## Computed density, formation energy, volume per atom and density of states near the Fermi level in crystals of three elements

Here we consider 10 crystals of three elements and report their density, formation energy, volume per atom and density of states near the Fermi level, which were calculated at the PBEsol level with VASP.

```
crystal   structure  density (g/cm³)  formation energy (eV/atom)  volume per atom (Å³)  DOS within 0.2 eV of the Fermi level (states/eV per atom)
EuRh2As2     I4/mmm             9.40                     -0.8613                 17.94                                                       0.91
Al6Cu2Ag       P2/m             4.30                      0.0433                 17.02                                                       0.28
CuPd2Ge     Heusler            10.60                     -0.3459                 13.67                                                       0.46
Al3CoNi        Imm2             5.10                     -0.2981                 12.94                                                       0.60
TiCoIr2        P4mm            15.08                     -0.2125                 13.52                                                       1.07
ZrMo2N3        Immm             8.57                     -0.8477                 10.50                                                       0.63
LuMn2Si2     I4/mmm             7.74                     -0.6563                 14.64                                                       0.51
BaTiSe3        P4mm             5.61                     -1.4595                 24.97                                                       0.28
Ba2SrSi6      P-3m1             4.08                     -0.4060                 24.00                                                       0.31
ZrNbSi4        Amm2             5.30                     -0.6175                 15.47                                                       0.45
```

Crystals with a higher density of states near the Fermi level tend to have a higher density as well. An example of an exception is provided by Al3CoNi and CuPd2Ge. The density of states near the Fermi level is higher for Al3CoNi (0.60 states/eV per atom) than for CuPd2Ge (0.46 states/eV per atom), but the density is lower for Al3CoNi, at 5.10 g/cm³ against 10.60 g/cm³.